In this exercise we work with 9 crystals that contain lead, whose formation energy, minimum direct gap, density and volume per atom were computed at the r2SCAN level in VASP.

| crystal | structure | formation energy (eV/atom) | minimum direct gap (eV) | density (g/cm³) | volume per atom (Å³) |
|---|---|---|---|---|---|
| Zn3Pb3Te5Se | P3m1 | −0.4304 | 0.7 | 6.05 | 35.10 |
| MgPb2Te2Se | I4/mmm | −0.6781 | 1.4 | 6.85 | 31.24 |
| CdPbSe2 | P-4m2 | −0.5557 | 1.4 | 5.81 | 34.14 |
| Cd3PbSe4 | R3m | −0.6581 | 1.5 | 5.71 | 31.28 |
| HfTi2Pb3O9 | Cmmm | −2.6488 | 2.5 | 8.96 | 12.85 |
| HfTiPb2O6 | I4mm | −2.7087 | 3.0 | 9.22 | 13.27 |
| TiSnPb2O6 | Fm-3m | −2.0773 | 3.1 | 8.80 | 12.78 |
| SrZr2PbO6 | P4/mmm | −3.1547 | 3.6 | 6.63 | 14.35 |
| SrZr2PbO6 | Pmm2 | −3.1811 | 3.9 | 6.56 | 14.52 |

As a rule, though not without exceptions, a higher density goes with a smaller volume per atom in this table. Zn3Pb3Te5Se runs against this trend. Its density is higher than that of Cd3PbSe4 (6.05 g/cm³ against 5.71 g/cm³), yet its volume per atom is larger (35.10 Å³ against 31.28 Å³). The heavier atoms of Zn3Pb3Te5Se explain the result: their mean mass is 127.89 u, compared with 107.54 u for Cd3PbSe4. Density being mean atomic mass over volume per atom, Zn3Pb3Te5Se ends up denser although each atom takes up more room.